A comparison of density, lattice parameter a and density of states near the Fermi level in crystals with the cubic Laves structure

The table below lists the density, lattice parameter a and density of states near the Fermi level of 8 crystals with the cubic Laves structure. All values were calculated with r2SCAN in VASP.

\begin{tabular}{lrrr}
\hline
crystal & density (g/cm³) & a (Å) & DOS within 0.2 eV of the Fermi level (states/eV per atom) \\
\hline
HfTa2 & 15.1 & 7.807 & 2.209 \\
ZrTa2 & 12.4 & 7.856 & 2.122 \\
HfCd2 & 10.8 & 7.919 & 1.116 \\
ZrIr2 & 15.6 & 7.394 & 0.918 \\
ScIr2 & 14.2 & 7.372 & 0.608 \\
ZrMo2 & 8.6 & 7.600 & 0.518 \\
BeCu2 & 6.4 & 6.570 & 0.448 \\
MgCd2 & 6.3 & 8.087 & 0.259 \\
\hline
\end{tabular}

- Looking at the density, the two ends of the range are ZrIr2 with 15.6 g/cm³ and MgCd2 with 6.3 g/cm³.
- Crystals with a higher density of states near the Fermi level mostly have a higher density as well, although this is a tendency and not a strict rule.
- An exception is ZrTa2: its density of states near the Fermi level is higher than that of ZrIr2 (2.122 states/eV per atom against 0.918 states/eV per atom), yet its density is lower (12.4 g/cm³ against 15.6 g/cm³).